For this report I calculated the degree of spin polarisation near the Fermi level and net spin moment per atom of 9 crystals that contain oxygen with r2SCAN, using the unnamed plane-wave code, and the results are collected in the table. For the geometry of each crystal I used structures relaxed earlier with PBE.

| crystal | degree of spin polarisation (%) | net moment per atom (μB) |
|---|---|---|
| FeCuSeO (P3m1) | 47.2 | 1.11 |
| VTeO (Cmmm) | 58.3 | 0.50 |
| Cu2HgSiO4 (P-3m1) | 68.8 | 0.06 |
| CoNiPd2O4 (C2/m) | 71.5 | 0.15 |
| TiTaO4 (P-4m2) | 79.2 | 0.16 |
| Eu3CoO4 (Pm-3m) | 82.6 | 2.76 |
| BaHfTi2O6 (R32) | 85.9 | 0.19 |
| Sr2MgReO6 (Fm-3m) | 99.6 | 0.10 |
| VO2 (P4_2/mnm) | 100.0 | 0.33 |

I also checked whether the degree of spin polarisation near the Fermi level depends on the net spin moment per atom, but the values in the table show no clear link. At the top of the range for degree of spin polarisation near the Fermi level is VO2 with 100.0 %, and at the bottom is FeCuSeO with 47.2 %.

Calculations like these do not show whether all of these crystals can actually be made, and some of them exist only on paper.